**Computed minimum direct gap, minimum optical phonon frequency, maximum zone-centre phonon frequency without LO shift and volume per atom for a set of crystals of space group Fm-3m**

The table below collects the calculated minimum direct gap, minimum optical phonon frequency, maximum zone-centre phonon frequency without LO shift and volume per atom of 6 crystals of space group Fm-3m, obtained with optB88-vdW in VASP 6.6.1.

| crystal | minimum direct gap (eV) | min. optical phonon at Γ (cm⁻¹) | max. phonon at Γ, no LO shift (cm⁻¹) | volume per atom (Å³) |
|---|---|---|---|---|
| K3Bi | 0.34 | 58.9 | 113.99 | 38.9 |
| K3As | 0.73 | 72.6 | 127.33 | 32.5 |
| K3Sb | 0.87 | 66.4 | 118.52 | 37.0 |
| Li3Bi | 1.18 | 153.4 | 311.84 | 18.7 |
| Li3Sb | 2.46 | 163.2 | 330.56 | 17.5 |
| Li3As | 2.50 | 176.6 | 371.10 | 14.3 |

The order by maximum zone-centre phonon frequency without LO shift is the exact reverse of the order by volume per atom for every crystal in the table. Of the crystals listed, K3Bi has the largest volume per atom, 38.9 Å³, and Li3As the smallest, 14.3 Å³.